Computed band gaps across crystals that contain aluminium

For 12 crystals that contain aluminium, we calculated the band gaps using optB88-vdW as implemented in Quantum ESPRESSO, and the results are collected here. All structures had been relaxed with PBE before these calculations. Mean atomic masses are taken from the chemical formulas rather than from the calculations.

```
crystal,structure,mean atomic mass (u),band gap (eV)
AlGaO3,R-3,28.9,3.8
AlGaO3,R3c,28.9,3.6
GaAlN2,Pmc2_1,31.2,2.9
TaAlO4,Cmmm,45.3,1.9
AlInP2,R3m,50.9,1.3
Al2GaAs2P,P3m1,50.8,1.1
Al3Ga3Sb2As4,Cm,69.4,0.3
Y2Al5In,I4/mmm,53.4,0.0
YAl3,Cu3Au type,42.5,0.0
AlInAsN,R3m,57.7,0.0
YAlIn2,P4/mmm,86.4,0.0
Y2AlIn5,I4/mmm,97.4,0.0
```

For the 3 crystals that contain oxygen, the band gap averages 3.1 eV. The other crystals average 0.6 eV. As a general tendency, the band gap is smaller in crystals whose mean atomic mass is higher. An exception appears for AlInP2 and YAl3, where AlInP2 has the higher mean atomic mass (50.9 u against 42.5 u) but a larger band gap (1.3 eV against 0.0 eV). Whether each of these crystals can actually be made is not settled by such calculations, and some are known only on paper.